Volume per atom and density for a set of crystals that contain chlorine

For 16 crystals that contain chlorine, the volume per atom and density were calculated with PBE in VASP 6.6.1, and the results are collected in the table. The column for mean atomic mass is derived from the formula rather than from the calculations.

```
crystal    structure  volume per atom (Å³)  mean atomic mass (u)  density (g/cm³)
RuH4Cl         F-43m                   7.7                  23.4             5.04
WCl2F2        P4/mmm                  16.3                  58.5             5.98
Si5Cl         P6/mmm                  16.9                  29.3             2.88
Al5Cl         P4/mmm                  17.7                  28.4             2.67
TiCl2F          Cmm2                  17.8                  34.4             3.22
Ti2Cl          P-3m1                  19.4                  43.7             3.75
CoCl3     Cu3Au type                  20.3                  41.3             3.38
NbAgCl3     P6_3/mmc                  23.1                  61.4             4.41
NaCl              P1                  23.4                  29.2             2.08
Ge3Cl2         Pm-3m                  26.3                  57.8             3.64
PtICl         P2_1/m                  28.2                 119.1             7.02
RbCl3       P6_3/mmc                  30.8                  48.0             2.58
CaCl        wurtzite                  34.2                  37.8             1.83
Nd2Y2Cl         P6mm                  36.9                 100.3             4.51
SrCl     zinc blende                  40.7                  61.5             2.51
Cs2Cl           Pnnm                  63.6                 100.4             2.62
```

The largest volume per atom in the table belongs to Cs2Cl (63.6 Å³), the smallest to RuH4Cl (7.7 Å³). There is a tendency for a larger volume per atom to go with a higher mean atomic mass. The trend does not hold everywhere. Compared with WCl2F2, NaCl has a larger volume per atom (23.4 Å³ against 16.3 Å³), but its mean atomic mass is lower (29.2 u against 58.5 u).